Here are 11 films that contain nitrogen, each with its density of states near the Fermi level and work function. The numbers come from calculations with r2SCAN, run in the unnamed plane-wave code. A separate method, PBE, was used to relax the structures first.

| crystal | crystal structure | film | DOS within 0.2 eV of the Fermi level (states/eV per atom) | work function (eV) |
|---|---|---|---|---|
| TaN(11-20) | – | 10 Å, Ta at the surface | 0.416 | 4.59 |
| MoN(10-10) | P6_3/mmc | 5.0 Å | 0.453 | 4.45 |
| TaWN2(100) | Imm2 | 4.4 Å | 0.836 | 4.25 |
| ZrHf5N6(10-10) | P-62m | 14.2 Å | 0.427 | 4.15 |
| Ta3V2N5(11-20) | – | 7 Å, V at the surface | 0.168 | 4.01 |
| Nb2CN(100) | Imm2 | 4.5 Å | 0.701 | 3.93 |
| HfNbCN(11-20) | R3m | 4.8 Å | 0.430 | 3.62 |
| Ta3Mo3N4(110) | P4mm | 6.5 Å | 0.551 | 3.57 |
| AlWMo2N4(010) | Cm | 4.6 Å | 0.231 | 3.54 |
| HfTi3CN3(11-20) | R3m | 6.2 Å | 0.510 | 3.35 |
| Zr3TiN2(010) | Amm2 | 11.5 Å | 0.762 | 3.34 |

There is no clear link between the work function and the density of states near the Fermi level in these crystals. TaWN2(100) has the highest density of states near the Fermi level in the table. The lowest belongs to Ta3V2N5(11-20).